Calculations with LAK in VASP gave the formation energy and density shown here. The set covers 14 crystals that contain tin.

| crystal | formation energy (eV/atom) | density (g/cm³) |
|---|---|---|
| Si2Ge4SnPb (I-4) | 0.123 | 5.245 |
| GeSnO4 (Cmmm) | -1.916 | 6.509 |
| RbKSn8P6O24 (R3) | -2.194 | 3.866 |
| ZnSnN2 (Pna2_1) | -0.165 | 6.314 |
| SnSiO4 (P-3m1) | -2.060 | 2.666 |
| PtSn (NiAs type) | -0.545 | 12.355 |
| SiSn (NiAs type) | 0.701 | 5.228 |
| Sn3C5 (P-43m) | 1.227 | 6.471 |
| SnPbO3 (cubic perovskite) | -1.731 | 9.021 |
| Si3Ge5Sn2 (I-4m2) | 0.101 | 4.504 |
| Hf3Fe6Sn2C (P-3m1) | 0.682 | 11.037 |
| HfGe2Sn (R3m) | 0.238 | 6.049 |
| Si3GeSn2 (Cm) | 0.157 | 4.222 |
| SrPtSn3 (I4mm) | -0.530 | 7.718 |

In this set, the density does not follow the formation energy.